Calculated lattice parameter c, density of states near the Fermi level and mean nearest-neighbour distance: crystals of the WC type that contain nitrogen

Calculated lattice parameter c, density of states near the Fermi level and mean nearest-neighbour distance are given here for 7 crystals of the WC type that contain nitrogen. The method is TPSS, and the program is VASP.

| crystal | c (Å) | DOS within 0.2 eV of the Fermi level (states/eV per atom) | mean nearest-neighbour distance (Å) |
|---|---|---|---|
| InN | 2.94 | 0.2 | 2.38 |
| TaN | 2.90 | 0.0 | 2.23 |
| NbN | 2.89 | 0.1 | 2.23 |
| WN | 2.93 | 0.5 | 2.21 |
| MoN | 2.87 | 0.6 | 2.19 |
| TiN | 2.70 | 0.7 | 2.15 |
| CrN | 2.60 | 0.7 | 2.02 |

The mean nearest-neighbour distance ranges from 2.02 Å for CrN to 2.38 Å for InN. Crystals with a larger lattice parameter c mostly have a larger mean nearest-neighbour distance as well. The rule has exceptions. One exception is WN. Its lattice parameter c of 2.93 Å exceeds the 2.89 Å of NbN. Its mean nearest-neighbour distance, 2.21 Å, is nevertheless smaller than the 2.23 Å of NbN. One element moves down its group in CrN 2.02 Å, MoN 2.19 Å, WN 2.21 Å. The mean nearest-neighbour distance climbs at every step.